The table below lists the effective electron mass, mean nearest-neighbour distance and band gap of 12 crystals that contain oxygen. All values were calculated with PBEsol in VASP 6.6.1.

```
crystal          structure  electron mass (mₑ)  mean nearest-neighbour distance (Å)  band gap (eV)
Ca2CrCl2O2          I4/mmm                 0.6                               2.3349          0.368
BaSr3Sb2O             I4mm                 0.2                               2.8896          0.675
CaTi2SnO6            Fm-3m                 0.6                               2.0978          1.372
La2MoO6              P-31m                 0.8                               2.0395          1.740
K2O           antifluorite                 0.4                               2.7483          1.847
K3SbO4               P-43n                 0.5                               2.1899          2.663
Ca2OF2                Cmmm                 0.6                               2.2871          2.920
SrGa2Ge2O8             P-3                 0.4                               1.8117          2.968
ZnSi2GeO6               R3                 1.0                               1.8142          3.137
NaLaHf2O6             Pmm2                 0.7                               2.1294          3.666
LuHf2TaO8              I-4                 1.9                               1.9984          3.733
Zr3Hf3Si2O16          F222                 2.0                               1.8961          3.846
```

In most cases, a larger band gap was accompanied by a smaller mean nearest-neighbour distance. A comparison of Ca2OF2 and CaTi2SnO6 gave a contrary result: Ca2OF2 had a larger band gap (2.920 eV, against 1.372 eV for CaTi2SnO6), but its mean nearest-neighbour distance was larger (2.2871 Å, against 2.0978 Å). Of the crystals in the table, BaSr3Sb2O had the largest mean nearest-neighbour distance, at 2.8896 Å, and SrGa2Ge2O8 the smallest, at 1.8117 Å.

Band gaps from PBEsol tend to be smaller than those found by measurement.